Table of Fermi velocity and density of states near the Fermi level for crystals that contain arsenic

The table lists the Fermi velocity and density of states near the Fermi level of 14 crystals that contain arsenic, which we calculate with PBEsol in FLEUR MaX-R8.1. We relax the crystal structures with PBE before these calculations.

```
crystal  structure  mean Fermi velocity (×10⁵ m/s)  DOS within 0.2 eV of the Fermi level (states/eV per atom)
BAs      NiAs type                            11.1                                                      0.315
GaAs     NiAs type                             8.6                                                      0.446
InAs     NiAs type                             7.5                                                      0.431
Cu2AsCl       P3m1                             5.5                                                      0.298
CoNiAs2      P-3m1                             4.4                                                      0.687
ZnGeAsP        R3m                             4.4                                                      0.229
VMoAs2       P-3m1                             3.2                                                      0.587
NbAs       WC type                             3.1                                                      0.209
FeAs     NiAs type                             3.0                                                      0.973
TiAs     NiAs type                             2.6                                                      0.847
VMnAs2       P-3m1                             2.6                                                      0.761
VCrAs2       P-3m1                             2.6                                                      0.687
ErAs     rock salt                             0.4                                                      8.127
HoAs     rock salt                             0.3                                                      8.614
```

The Fermi velocity ranges from 0.3 ×10⁵ m/s for HoAs to 11.1 ×10⁵ m/s for BAs. The Fermi velocity tends to fall as the density of states near the Fermi level rises: where the density of states near the Fermi level is higher, the Fermi velocity is mostly lower. The tendency does not hold for GaAs and NbAs. Although GaAs has the higher density of states near the Fermi level of the two, 0.446 states/eV per atom against 0.209 states/eV per atom, its Fermi velocity of 8.6 ×10⁵ m/s is higher than the 3.1 ×10⁵ m/s of NbAs.